Minimum direct gaps for a set of crystals that contain sulfur

The table lists the minimum direct gaps of 12 crystals that contain sulfur, calculated with PBE0@PBE in GPAW 26.7.0. All structures had been relaxed with r2SCAN prior to these calculations. The mean atomic masses listed are formula-based values, not calculation results.

<table>
<tr><th>crystal</th><th>mean atomic mass (u)</th><th>minimum direct gap (eV)</th></tr>
<tr><td>KPH2SO3 (Cm)</td><td>19.02</td><td>6.83</td></tr>
<tr><td>Zn3HgS4 (P3m1)</td><td>65.62</td><td>2.59</td></tr>
<tr><td>InTlS2 (R-3m)</td><td>95.83</td><td>2.39</td></tr>
<tr><td>K2Y2S3O (Pm)</td><td>46.02</td><td>4.15</td></tr>
<tr><td>BPS4 (I-4)</td><td>28.34</td><td>4.22</td></tr>
<tr><td>B2S3 (P3_121)</td><td>23.56</td><td>3.84</td></tr>
<tr><td>CdZnS2 (P3m1)</td><td>60.48</td><td>2.91</td></tr>
<tr><td>Si2GeSnS8 (P3)</td><td>42.00</td><td>2.80</td></tr>
<tr><td>Zn5Hg3SeS7 (P3m1)</td><td>77.00</td><td>1.89</td></tr>
<tr><td>PbSbS2Br (C2/m)</td><td>94.60</td><td>2.63</td></tr>
<tr><td>Zn3BeS4 (P3m1)</td><td>41.67</td><td>4.56</td></tr>
<tr><td>ZrSO (half-Heusler)</td><td>46.43</td><td>3.70</td></tr>
</table>

In most cases the mean atomic mass is lower where the minimum direct gap is larger. Zn3BeS4 deviates from this trend: its minimum direct gap (4.56 eV) exceeds that of B2S3 (3.84 eV), yet its mean atomic mass (41.67 u) is higher than that of B2S3 (23.56 u). For the subset of 3 crystals that contain oxygen, the mean minimum direct gap is 4.89 eV. For the remaining crystals it is 3.09 eV.